# Computed values of shear modulus, formation energy and lattice parameter a: crystals of space group P2/m that contain nitrogen

Listed below are 10 crystals of space group P2/m that contain nitrogen with their shear modulus, formation energy and lattice parameter a, as obtained from PET-MAD-S 1.6 calculations in UPET.

| crystal | shear modulus (GPa) | formation energy (eV/atom) | a (Å) |
|---|---|---|---|
| WMo3N4 | 167.56 | -0.47 | 4.9105 |
| Ta2WMoCN | 93.75 | -0.51 | 5.2757 |
| VMo3N4 | 174.92 | -0.69 | 4.9099 |
| YSc4AlN6 | 143.91 | -1.95 | 5.5252 |
| YSc5N6 | 155.03 | -2.15 | 5.5864 |
| Y5InN6 | 101.95 | -1.67 | 5.9637 |
| YAl2InN4 | 128.39 | -1.06 | 5.3484 |
| ZrHf5N6 | 130.66 | -1.92 | 5.5678 |
| Sc5AlN6 | 163.83 | -2.05 | 5.4227 |
| YSc2Al3N6 | 138.49 | -1.54 | 5.5238 |

A larger lattice parameter a mostly goes with a lower formation energy in this set. The tendency does not hold in every case. Compare Y5InN6 and Sc5AlN6: the former has the larger lattice parameter a (5.9637 Å against 5.4227 Å), but its formation energy is higher (-1.67 eV/atom against -2.05 eV/atom). Mean formation energy: -0.56 eV/atom for the 3 crystals that contain molybdenum, -1.76 eV/atom for the rest. Across the table, the formation energy ranges from -2.15 eV/atom for YSc5N6 to -0.47 eV/atom for WMo3N4.